For 7 crystals that contain potassium, the Poisson's ratio, minimum optical phonon frequency, birefringence and band gap were computed with PBEsol. The program used was VASP. The table summarises the results.

```json
[
  {"crystal": "K2BaGeO4 (I-4)", "Poisson's ratio": 0.418, "min. optical phonon at Γ (cm⁻¹)": 24.8, "birefringence, extraordinary less ordinary index": 0.00, "band gap (eV)": 2.8},
  {"crystal": "K2AgI3 (P-3m1)", "Poisson's ratio": 0.398, "min. optical phonon at Γ (cm⁻¹)": 38.2, "birefringence, extraordinary less ordinary index": -0.12, "band gap (eV)": 2.4},
  {"crystal": "CsKHCl (P4mm)", "Poisson's ratio": 0.297, "min. optical phonon at Γ (cm⁻¹)": 40.5, "birefringence, extraordinary less ordinary index": -0.04, "band gap (eV)": 2.9},
  {"crystal": "CsK2P (Heusler)", "Poisson's ratio": 0.283, "min. optical phonon at Γ (cm⁻¹)": 68.0, "birefringence, extraordinary less ordinary index": 0.00, "band gap (eV)": 1.2},
  {"crystal": "KYF4 (R-3m)", "Poisson's ratio": 0.271, "min. optical phonon at Γ (cm⁻¹)": 90.1, "birefringence, extraordinary less ordinary index": 0.01, "band gap (eV)": 7.2},
  {"crystal": "K2O (antifluorite)", "Poisson's ratio": 0.302, "min. optical phonon at Γ (cm⁻¹)": 155.7, "birefringence, extraordinary less ordinary index": 0.00, "band gap (eV)": 1.8},
  {"crystal": "K2TaPO6 (Fm-3m)", "Poisson's ratio": 0.214, "min. optical phonon at Γ (cm⁻¹)": 200.6, "birefringence, extraordinary less ordinary index": 0.00, "band gap (eV)": 2.8}
]
```

The minimum optical phonon frequency ranges from 24.8 cm⁻¹ for K2BaGeO4 to 200.6 cm⁻¹ for K2TaPO6. The table suggests an inverse connection between Poisson's ratio and minimum optical phonon frequency. Crystals with a higher Poisson's ratio usually show a lower minimum optical phonon frequency. The tendency does not hold for every pair. Compare K2O and CsK2P: K2O has the higher Poisson's ratio (0.302 against 0.283), while its minimum optical phonon frequency is higher (155.7 cm⁻¹ against 68.0 cm⁻¹). Band gaps calculated with PBEsol are usually smaller than measured ones.